Using r2SCAN in the unnamed plane-wave code, we calculated the lattice parameter a, Fermi velocity, transverse speed of sound and density of states near the Fermi level of 14 crystals with the rock-salt structure, and the results are collected in the table below.

| crystal | a (Å) | mean Fermi velocity (×10⁵ m/s) | transverse speed of sound (km/s) | DOS within 0.2 eV of the Fermi level (states/eV per atom) |
|---|---|---|---|---|
| ThC | 5.3629 | 4.33 | 2.71 | 0.39 |
| TiAs | 5.1728 | 4.50 | 3.52 | 0.76 |
| ScBi | 6.0100 | 6.26 | 2.17 | 0.15 |
| AlP | 5.0469 | 6.38 | 4.28 | 0.29 |
| ScSe | 5.4607 | 6.65 | 2.98 | 0.60 |
| NbP | 5.0663 | 7.37 | 3.75 | 0.69 |
| ScS | 5.2082 | 7.51 | 4.10 | 0.51 |
| InAs | 5.6823 | 7.89 | 2.17 | 0.54 |
| NbC | 4.4819 | 8.45 | 5.23 | 0.35 |
| LuS | 5.3606 | 9.73 | 2.40 | 0.40 |
| ZrN | 4.5862 | 10.46 | 4.70 | 0.32 |
| SiSn | 5.6169 | 13.06 | 2.26 | 0.51 |
| SnSb | 6.1370 | 14.47 | 2.12 | 0.38 |
| SnAs | 5.7484 | 15.26 | 2.32 | 0.30 |

A larger lattice parameter a tends to go with a lower transverse speed of sound in this table. The trend is not without exceptions. The lattice parameter a of ScSe is larger than that of LuS, 5.4607 Å compared with 5.3606 Å, but the transverse speed of sound of ScSe is higher: 2.98 km/s against 2.40 km/s. Among the 3 crystals that contain tin, the mean transverse speed of sound comes to 2.23 km/s, whereas the other crystals average 3.46 km/s. No crystal in the table has a transverse speed of sound above that of NbC, which comes to 5.23 km/s, and none falls below that of SnSb, at 2.12 km/s.